The following table gives the calculated distance to the site's neighbours, change in volume per atom and substitution energy for each of 8 lithium-doped crystals that contain tin. All values were obtained with r2SCAN in the unnamed plane-wave code.

```
crystal     crystal structure                      defect  mean distance to neighbours (Å)  change in volume (%)  substitution energy (eV)
MgSnO3                    R-3  Li-doped, cell of 40 atoms                             2.22                 0.349                      4.36
Ge3SnC4                    Pm  Li-doped, cell of 32 atoms                             2.17                 0.662                      0.84
BeCdSn2As4              I-42m  Li-doped, cell of 40 atoms                             2.43                 1.274                      0.40
In2AuSn2                 C222  Li-doped, cell of 30 atoms                             2.87                -0.026                      0.34
AuSn                NiAs type  Li-doped, cell of 32 atoms                             2.82                -0.612                     -0.47
In2Ag9Sn                 P2/m  Li-doped, cell of 24 atoms                             2.95                -0.509                     -0.69
Cu5AgSn2                 Pmm2  Li-doped, cell of 32 atoms                             2.83                -0.836                     -0.82
Cu2ZnSnSe4                I-4  Li-doped, cell of 32 atoms                             2.49                 0.652                     -1.85
```

In most cases, the crystals whose change in volume per atom is larger are those whose distance to the site's neighbours is smaller. Consider, as a counterexample, Li-doped In2AuSn2 and Li-doped AuSn. The change in volume per atom is -0.026 % for Li-doped In2AuSn2 and -0.612 % for Li-doped AuSn, whereas the distance to the site's neighbours is 2.87 Å and 2.82 Å, so the distance to the site's neighbours of Li-doped In2AuSn2 is larger despite its larger change in volume per atom. Of the crystals in the table, Li-doped BeCdSn2As4 has the largest change in volume per atom, at 1.274 %, and Li-doped Cu5AgSn2 the smallest, at -0.836 %. All defects considered here are neutral. Their energies are given for atoms exchanged with the pure elements.